Table contents: work function and mean nearest-neighbour distance of 19 films with (0001) faces, from PBE calculations performed with VASP.

\begin{tabular}{lrrrr}
\hline
crystal & crystal structure & film & work function (eV) & mean nearest-neighbour distance (Å) \\
\hline
Mn3Ir(0001) & – & 8 Å, Mn at the surface & 5.0 & 2.3785 \\
Mg3Mn3Ir2(0001) & – & 8 Å, Mg at the surface & 4.2 & 2.4642 \\
NbCo3(0001) & P6\_3/mmc & 8.3 Å & 5.0 & 2.4773 \\
WSi2(0001) & P6\_222 & 11.1 Å & 4.3 & 2.5063 \\
MoSi2(0001) & P6\_222 & 6.6 Å & 4.2 & 2.5249 \\
Ru(0001) & – & 9 Å, Ru at the surface & 5.0 & 2.5984 \\
Ti(0001) & P6/mmm & 4.7 Å & 4.0 & 2.5995 \\
NiPdRe6(0001) & – & 9 Å, Pd at the surface & 5.3 & 2.6035 \\
MnZn3(0001) & P6\_3/mmc & 4.3 Å & 4.3 & 2.6054 \\
Te(0001) & P3\_121 & 7.9 Å & 4.6 & 2.7241 \\
Al3In2(0001) & – & 12 Å, In at the surface & 3.7 & 2.8403 \\
Al3In(0001) & – & 8 Å, In at the surface & 3.9 & 2.9047 \\
Al9InAg2(0001) & – & 8 Å, Ag at the surface & 4.1 & 2.9082 \\
In3Ag2(0001) & – & 14 Å, Ag at the surface & 4.2 & 3.0308 \\
LiHg3(0001) & P6\_3/mmc & 12.0 Å & 3.8 & 3.0486 \\
MgCd3(0001) & P6\_3/mmc & 7.6 Å & 4.0 & 3.1460 \\
Al2Tl3(0001) & – & 14 Å, Al at the surface & 4.0 & 3.1659 \\
LaSc2(0001) & – & 9 Å, Sc at the surface & 3.3 & 3.4357 \\
Ca2LaY(0001) & – & 9 Å, Ca at the surface & 3.0 & 3.5457 \\
\hline
\end{tabular}

Among the listed crystals, mean nearest-neighbour distance is largest for Ca2LaY(0001) (3.5457 Å) and smallest for Mn3Ir(0001) (2.3785 Å). The data show a general trend of work function falling with increasing mean nearest-neighbour distance.

NiPdRe6(0001) deviates from this trend: its mean nearest-neighbour distance (2.6035 Å) exceeds that of Mg3Mn3Ir2(0001) (2.4642 Å), yet its work function (5.3 eV) is larger than that of Mg3Mn3Ir2(0001) (4.2 eV). Te(0001) and MoSi2(0001) also depart from the trend. Te(0001) has the larger mean nearest-neighbour distance (2.7241 Å against 2.5249 Å), but its work function is larger than that of MoSi2(0001) (4.6 eV against 4.2 eV).